Computed lattice parameter a and band gap of selected crystals with the rock-salt structure

For 9 crystals with the rock-salt structure, we calculated the lattice parameter a and band gap with GFN1-xTB, using tblite, and collect the results in the following table.

```
crystal  a (Å)  band gap (eV)
AgI      6.139          1.700
AgBr     5.858          1.802
AgCl     5.580          1.878
CuBr     5.421          1.370
PtSe     5.309          0.000
CuCl     5.116          1.231
GeC      4.399          0.000
BP       4.390          0.000
BN       3.522          0.000
```

Looking down the table, one sees that the lattice parameter a mostly follows the band gap: crystals with a larger band gap usually have a larger lattice parameter a. A comparison of AgCl with AgI runs against this tendency: AgCl has a larger band gap (1.878 eV against 1.700 eV), and yet its lattice parameter a, 5.580 Å, is smaller than the 6.139 Å of AgI.